Entries: 10 crystals of three elements. Columns: elastic constant C44, maximum zone-centre phonon frequency without LO shift, elastic constant C13 and elastic constant C11, as calculated with SevenNet-l3i5 in SevenNet.

```json
[
  {"crystal": "Cs2RbBr3", "structure": "I4/mmm", "C44 (GPa)": 1, "max. phonon at Γ, no LO shift (cm⁻¹)": 76.70, "C13 (GPa)": 3.8, "C11 (GPa)": 14.5},
  {"crystal": "GeSeS", "structure": "P4/mbm", "C44 (GPa)": 16, "max. phonon at Γ, no LO shift (cm⁻¹)": 460.89, "C13 (GPa)": 44.7, "C11 (GPa)": 90.4},
  {"crystal": "CdPtPb", "structure": "P4/nmm", "C44 (GPa)": 15, "max. phonon at Γ, no LO shift (cm⁻¹)": 116.57, "C13 (GPa)": 59.0, "C11 (GPa)": 92.0},
  {"crystal": "CaCuSe2", "structure": "P4/mmm", "C44 (GPa)": 7, "max. phonon at Γ, no LO shift (cm⁻¹)": 199.36, "C13 (GPa)": 15.5, "C11 (GPa)": 113.7},
  {"crystal": "Ni3CuSn2", "structure": "P6/mmm", "C44 (GPa)": 40, "max. phonon at Γ, no LO shift (cm⁻¹)": 278.16, "C13 (GPa)": 80.9, "C11 (GPa)": 154.4},
  {"crystal": "Pd3IrSi4", "structure": "P4mm", "C44 (GPa)": 47, "max. phonon at Γ, no LO shift (cm⁻¹)": 384.48, "C13 (GPa)": 162.1, "C11 (GPa)": 172.3},
  {"crystal": "MgZn4O5", "structure": "R-3m", "C44 (GPa)": 54, "max. phonon at Γ, no LO shift (cm⁻¹)": 548.69, "C13 (GPa)": 112.2, "C11 (GPa)": 266.2},
  {"crystal": "TaNb4Mo5", "structure": "P4/mmm", "C44 (GPa)": 41, "max. phonon at Γ, no LO shift (cm⁻¹)": 202.08, "C13 (GPa)": 189.9, "C11 (GPa)": 286.5},
  {"crystal": "Co2PdPt", "structure": "P4mm", "C44 (GPa)": 97, "max. phonon at Γ, no LO shift (cm⁻¹)": 267.75, "C13 (GPa)": 137.5, "C11 (GPa)": 319.8},
  {"crystal": "HfNbC2", "structure": "P-6m2", "C44 (GPa)": 146, "max. phonon at Γ, no LO shift (cm⁻¹)": 741.15, "C13 (GPa)": 194.4, "C11 (GPa)": 452.0}
]
```

In most cases a higher elastic constant C44 comes with a higher maximum zone-centre phonon frequency without LO shift. Not every pair follows this. For Co2PdPt the elastic constant C44 is 97 GPa, for GeSeS it is 16 GPa, yet the maximum zone-centre phonon frequency without LO shift of Co2PdPt, at 267.75 cm⁻¹, is lower than the 460.89 cm⁻¹ of GeSeS. HfNbC2 has the highest maximum zone-centre phonon frequency without LO shift (741.15 cm⁻¹), Cs2RbBr3 the lowest (76.70 cm⁻¹).